**Crystals with the Heusler structure that contain cobalt: bulk modulus, mean nearest-neighbour distance and maximum atomic spin moment**

The table lists the bulk modulus, mean nearest-neighbour distance and maximum atomic spin moment of 7 crystals with the Heusler structure that contain cobalt, calculated with r2SCAN in the unnamed code. Unlike the other columns, the mean atomic mass comes from the formula, not from the calculations.

| crystal | bulk modulus (GPa) | mean atomic mass (u) | mean nearest-neighbour distance (Å) | max. spin moment of an atom (μB) |
|---|---|---|---|---|
| FeCo2Ge | 211.11 | 62 | 2.47 | 3.143 |
| AlFeCo2 | 202.86 | 50 | 2.45 | 2.946 |
| GaFeCo2 | 200.95 | 61 | 2.46 | 2.949 |
| MnGaCo2 | 188.33 | 61 | 2.46 | 2.945 |
| TiCo2Sn | 171.57 | 71 | 2.62 | 1.255 |
| InFeCo2 | 163.71 | 72 | 2.57 | 3.063 |
| FeCo2Pb | 159.98 | 95 | 2.63 | 3.201 |

The bulk modulus ranges from 159.98 GPa for FeCo2Pb to 211.11 GPa for FeCo2Ge. Crystals with a higher mean atomic mass mostly have a lower bulk modulus. FeCo2Ge and GaFeCo2 go against it. Although the mean atomic mass of FeCo2Ge (62 u) is higher than that of GaFeCo2 (61 u), its bulk modulus (211.11 GPa) is higher than the 200.95 GPa of GaFeCo2. Across AlFeCo2 202.86 GPa, GaFeCo2 200.95 GPa, InFeCo2 163.71 GPa, where one element moves down its group, the bulk modulus drops step by step.